# Sulfur-doped crystals, calculated distance to the site's neighbours and change in volume per atom

Below are distance to the site's neighbours and change in volume per atom of 16 sulfur-doped crystals. All values were calculated with PET-OMat-S in UPET 0.3.1.

| crystal | crystal structure | defect | mean distance to neighbours (Å) | change in volume (%) |
|---|---|---|---|---|
| CaTiGeO5 | C2/c | S-doped, cell of 32 atoms | 2.1265 | 4.20 |
| ZrTi2CN2 | I4mm | S-doped, cell of 30 atoms | 2.4080 | 3.85 |
| TiNbB4 | P6/mmm | S-doped, cell of 24 atoms | 1.9261 | 3.77 |
| ZnSiN2 | P3m1 | S-doped, cell of 36 atoms | 2.0792 | 3.28 |
| ScN | rock salt | S-doped, cell of 32 atoms | 2.4273 | 3.16 |
| Hf4C3N | R-3m | S-doped, cell of 32 atoms | 2.4551 | 2.25 |
| Zr5Sn2C3 | R-3m | S-doped, cell of 30 atoms | 2.5076 | 2.04 |
| Ga3AsP2 | P3m1 | S-doped, cell of 24 atoms | 2.5022 | 0.74 |
| Ga4Bi3As | Amm2 | S-doped, cell of 32 atoms | 2.6288 | 0.62 |
| SrZnPF | P4/nmm | S-doped, cell of 32 atoms | 2.6311 | 0.34 |
| Al3Ga3AsP5 | Pmm2 | S-doped, cell of 24 atoms | 2.4774 | 0.14 |
| NiWP | P-62m | S-doped, cell of 27 atoms | 2.2244 | 0.09 |
| Al2AsP | P3m1 | S-doped, cell of 48 atoms | 2.4877 | -0.15 |
| Al7As5P2 | R3m | S-doped, cell of 42 atoms | 2.4726 | -0.61 |
| GaSb | zinc blende | S-doped, cell of 32 atoms | 2.5688 | -1.08 |
| K3I2Cl | P-3m1 | S-doped, cell of 24 atoms | 3.2911 | -1.81 |

A smaller change in volume per atom is mostly found in crystals whose distance to the site's neighbours is larger. Compare S-doped Zr5Sn2C3 and S-doped NiWP: the distance to the site's neighbours is larger for S-doped Zr5Sn2C3 (2.5076 Å, against 2.2244 Å), but the change in volume per atom is larger (2.04 %, against 0.09 %). The distance to the site's neighbours is largest for S-doped K3I2Cl, at 3.2911 Å, and smallest for S-doped TiNbB4, at 1.9261 Å.